**Table of effective electron mass and mean nearest-neighbour distance for crystals that contain germanium**

This table holds calculated effective electron mass and mean nearest-neighbour distance for 15 crystals that contain germanium, obtained with PBEsol in VASP.

| crystal | structure | electron mass (mₑ) | mean nearest-neighbour distance (Å) |
|---|---|---|---|
| Ba2GePbF12 | C2/m | 1.23 | 2.0503 |
| ZrGe3Sn2O9 | Cmmm | 0.60 | 2.0328 |
| ZrHf2GeO8 | Amm2 | 0.73 | 1.9567 |
| Zn2GeSnO6 | R3 | 0.20 | 1.9436 |
| HfIn2GeO7 | Cm | 0.37 | 1.8880 |
| ZnCdGe4O10 | Amm2 | 0.21 | 1.8664 |
| MgSiGeSnN4 | Pm | 0.56 | 1.8584 |
| Hf2Si2GeSnN8 | Pm | 0.36 | 1.8470 |
| Zr2GeO6 | C222 | 0.68 | 1.8362 |
| ZrTi2GeO8 | Pm | 1.65 | 1.8361 |
| Li4Cd2SiGeO8 | Pm | 0.38 | 1.8261 |
| Si4GeSnN8 | P1 | 0.35 | 1.7622 |
| TiGe2O6 | C2/c | 1.56 | 1.7608 |
| Hf3Si2Ge2SnO16 | P1 | 1.23 | 1.7248 |
| SiGeO4 | Pc | 0.60 | 1.6651 |

The effective electron mass ranged from 0.20 mₑ for Zn2GeSnO6 to 1.65 mₑ for ZrTi2GeO8. The effective electron mass and the mean nearest-neighbour distance did not appear to be related in any clear way here.

Whether all of these crystals can be made was not settled by the calculations, and some are known only on paper.